### Point defects in crystals that contain indium: change in volume per atom and gap between filled and empty levels

This table covers 11 point defects in crystals that contain indium. Its columns give the change in volume per atom and gap between filled and empty levels. The numbers come from HSE06 calculations run in the unnamed code.

```
crystal      crystal structure                      defect  change in volume (%)  gap between filled and empty levels (eV)
Na3InP2O8                 C2/m  Se-doped, cell of 42 atoms                 4.814                                     4.505
In2S3                     R-3c                     6.25% Y                 0.926                                     1.627
CuInS2                   I-42d                      10% Ga                -1.221                                     1.360
Mg2InSbN4               Pmn2_1  Na-doped, cell of 64 atoms                 0.990                                     1.231
InCuTe2                  I-42d  Ga-doped, cell of 32 atoms                -1.198                                     1.081
InCuSe2                  I-42d                      25% Ni                -0.512                                     0.584
In2GeTe                  I-42d  Sn-doped, cell of 32 atoms                 1.385                                     0.353
In2Ag2Se3S                  C2  Zn-doped, cell of 32 atoms                -1.873                                     0.000
InCdAgSe3                   Cm  Na-doped, cell of 36 atoms                 0.265                                     0.000
InSb               zinc blende  Se-doped, cell of 32 atoms                 1.333                                     0.000
In3CuAs2Te2              P-4m2  Hg-doped, cell of 32 atoms                 3.047                                     0.000
```

We looked for a connection between the gap between filled and empty levels and the change in volume per atom. In this table, none is clearly visible. Let us start with the change in volume per atom. Se-doped Na3InP2O8 has the largest change in volume per atom in the table, at 4.814 %. Zn-doped In2Ag2Se3S has the smallest, at -1.873 %. Some crystals contain sulfur. There are 3 of them. On average, their change in volume per atom is -0.723 %. For the others, the average is 1.266 %.